The 14 crystals that contain tellurium in the table come with their band gaps. These are r2SCAN+D4 results from VASP 6.6.1. All calculations start from structures relaxed with PBEsol. The column for mean atomic mass comes from the formula alone.

| crystal | structure | mean atomic mass (u) | band gap (eV) |
|---|---|---|---|
| LiTeH | Pmc2_1 | 45.2 | 2.245 |
| TeO2 | P4_32_12 | 53.2 | 3.267 |
| Cd3Te3O10 | P2_1 | 55.0 | 2.508 |
| ZnBeTe2 | P-4m2 | 82.4 | 2.006 |
| Cd2TeSe | Pmc2_1 | 107.8 | 1.073 |
| ZnCdTe2 | I-42d | 108.2 | 1.524 |
| MgCd3Te4 | Cmmm | 109.0 | 0.000 |
| Cs2SiTe4 | P-1 | 114.9 | 1.490 |
| BiSb3Te4Se2 | Cm | 124.3 | 0.207 |
| Hg4TeS3 | I-42m | 128.3 | 0.000 |
| Cs2TeI6 | Fm-3m | 128.3 | 1.445 |
| Cd4HgTe5 | R3m | 128.8 | 0.669 |
| La8Te | P-62m | 137.7 | 0.000 |
| HgTe | wurtzite | 164.1 | 0.000 |

- The 3 crystals that contain mercury have a mean band gap of 0.223 eV. The others average 1.433 eV.
- Where the band gap is larger, the mean atomic mass is usually lower.
- An example against the trend: Cs2TeI6 has a band gap of 1.445 eV, MgCd3Te4 one of 0.000 eV. The mean atomic mass of Cs2TeI6 is 128.3 u, which is higher than 109.0 u for MgCd3Te4.